### Crystals of space group C222 that contain tin: density and volume per atom

This page collects calculated density and volume per atom for 11 crystals of space group C222 that contain tin. The calculations used SevenNet-l3i5 as implemented in SevenNet 0.13.0. Unlike the other columns, the mean atomic mass needs no calculation and follows from the formula.

```
crystal,density (g/cm³),volume per atom (Å³),mean atomic mass (u)
AuSn2Bi2,10.02,28.3,170.47
In2AuSn2,8.49,26.0,132.81
Cr2MoSn6,8.15,20.6,101.36
AuHgSn8,8.12,27.6,134.72
AgAuSn8,7.86,26.5,125.45
HfSn3O8,6.45,14.2,55.22
Sc4GeSnTe8,5.40,30.6,99.43
Ge2SnO6,3.55,18.7,40.00
SnC2O6,3.50,12.6,26.53
TiSn2O6,3.11,22.6,42.36
Si2SnO6,3.02,16.5,30.10
```

The density and the mean atomic mass tend to rise together: where the density is higher, the mean atomic mass is usually higher. An exception appears with In2AuSn2, whose density of 8.49 g/cm³ exceeds that of AuHgSn8 (8.12 g/cm³). Its mean atomic mass, 132.81 u, is nevertheless lower than that of AuHgSn8, 134.72 u.

AuHgSn8 is less dense than In2AuSn2 even though its atoms are heavier. They take up more room, with a volume per atom of 27.6 Å³ against 26.0 Å³. Since density is mean atomic mass divided by volume per atom, this accounts for the difference. The 5 crystals that contain oxygen have a mean density of 3.93 g/cm³, the others one of 8.01 g/cm³. AuSn2Bi2 has the highest density, at 10.02 g/cm³. Si2SnO6 has the lowest, at 3.02 g/cm³.